Mean nearest-neighbour distance and surface energy across a set of films with (11-20) faces

The table below lists the mean nearest-neighbour distance and surface energy of 6 films with (11-20) faces, which I calculated with MACE-MPA-0 in MACE.

| crystal | crystal structure | film | mean nearest-neighbour distance (Å) | surface energy (J/m²) |
|---|---|---|---|---|
| BeGeAs2(11-20) | R3m | 3.8 Å | 2.295 | 0.61 |
| CaSi2(11-20) | R-3m | 7.7 Å | 2.569 | 0.87 |
| La2O3(11-20) | P-3m1 | 9.8 Å | 2.340 | 1.01 |
| AlInO3(11-20) | R3c | 7.8 Å | 1.914 | 1.22 |
| SiC(11-20) | R-3m | 4.6 Å | 1.637 | 1.71 |
| WSiN2(11-20) | P3m1 | 4.3 Å | 1.808 | 1.94 |

The mean nearest-neighbour distance ranged from 1.637 Å for SiC(11-20) up to 2.569 Å for CaSi2(11-20). There was a general tendency for a higher surface energy to go with a smaller mean nearest-neighbour distance. This did not hold for CaSi2(11-20) compared with BeGeAs2(11-20). With a higher surface energy of 0.87 J/m² against 0.61 J/m², CaSi2(11-20) still had a larger mean nearest-neighbour distance, 2.569 Å against 2.295 Å.